**Ionisation energy, band gap and electron affinity calculated for films that contain oxygen**

For 8 films that contain oxygen, the ionisation energy, band gap and electron affinity were obtained from PBE calculations in Quantum ESPRESSO and are collected in the following table. The atomic positions and cell parameters had been optimized with LDA before these calculations were performed.

<table>
<tr><th>crystal</th><th>crystal structure</th><th>film</th><th>ionisation energy (eV)</th><th>band gap (eV)</th><th>electron affinity (eV)</th></tr>
<tr><td>BaCO3(001)</td><td>Pnma</td><td>17.7 Å</td><td>4.094</td><td>3.283</td><td>0.81</td></tr>
<tr><td>MgO(001)</td><td>rock salt</td><td>10.4 Å</td><td>5.157</td><td>3.701</td><td>1.46</td></tr>
<tr><td>Al2O3(0001)</td><td>R-3c</td><td>12.9 Å</td><td>6.330</td><td>4.747</td><td>1.58</td></tr>
<tr><td>HfO2(100)</td><td>P4_2/nmc</td><td>7.0 Å</td><td>5.623</td><td>3.818</td><td>1.80</td></tr>
<tr><td>YClO(101)</td><td>P4/nmm</td><td>13.2 Å</td><td>6.151</td><td>4.253</td><td>1.90</td></tr>
<tr><td>ZrO2(100)</td><td>P4_2/nmc</td><td>10.7 Å</td><td>5.576</td><td>3.443</td><td>2.13</td></tr>
<tr><td>SiO2(001)</td><td>P4_12_12</td><td>8.6 Å</td><td>7.908</td><td>3.751</td><td>4.16</td></tr>
<tr><td>GeO2(0001)</td><td>P3_221</td><td>5.6 Å</td><td>7.939</td><td>2.214</td><td>5.73</td></tr>
</table>

On the whole, crystals with a higher ionisation energy are found to have a larger electron affinity. This tendency does not hold for Al2O3(0001) and ZrO2(100). Although Al2O3(0001) has the higher ionisation energy of the two (6.330 eV against 5.576 eV), its electron affinity, 1.58 eV, is smaller than that of ZrO2(100), 2.13 eV.